Calculated with SevenNet-l3i5 in SevenNet, the elastic constant C11, maximum zone-centre phonon frequency without LO shift and elastic constant C33 of 8 crystals that contain gallium are collected in the table below.

```
crystal              C11 (GPa)  max. phonon at Γ, no LO shift (cm⁻¹)  C33 (GPa)
LaGa3B4O12 (R32)           296                                1285.8      194.3
VGaC2 (P3m1)               275                                 779.8      126.0
GaIrO4 (I4_1md)            369                                 707.1      419.4
Ga2O3 (R-3c)               347                                 642.1      324.3
Zn2Ga2O5 (P6_3/mmc)        222                                 618.9      281.0
AlGa2In2P5 (R3m)           110                                 396.5      131.8
LaAlGa2S6 (P4/mmm)          37                                 366.4       94.6
Ga5InAs6 (P31m)             93                                 227.6      101.5
```

LaGa3B4O12 has the highest maximum zone-centre phonon frequency without LO shift, 1285.8 cm⁻¹, while Ga5InAs6 has the lowest, 227.6 cm⁻¹. Where the maximum zone-centre phonon frequency without LO shift is higher, the elastic constant C11 is usually higher too.

The tendency fails for LaGa3B4O12 and GaIrO4. Although LaGa3B4O12 has the higher maximum zone-centre phonon frequency without LO shift, 1285.8 cm⁻¹ against 707.1 cm⁻¹, its elastic constant C11 of 296 GPa is lower than the 369 GPa of GaIrO4. Averaged over the 4 crystals that contain oxygen, the maximum zone-centre phonon frequency without LO shift is 813.5 cm⁻¹, against 442.6 cm⁻¹ for the rest.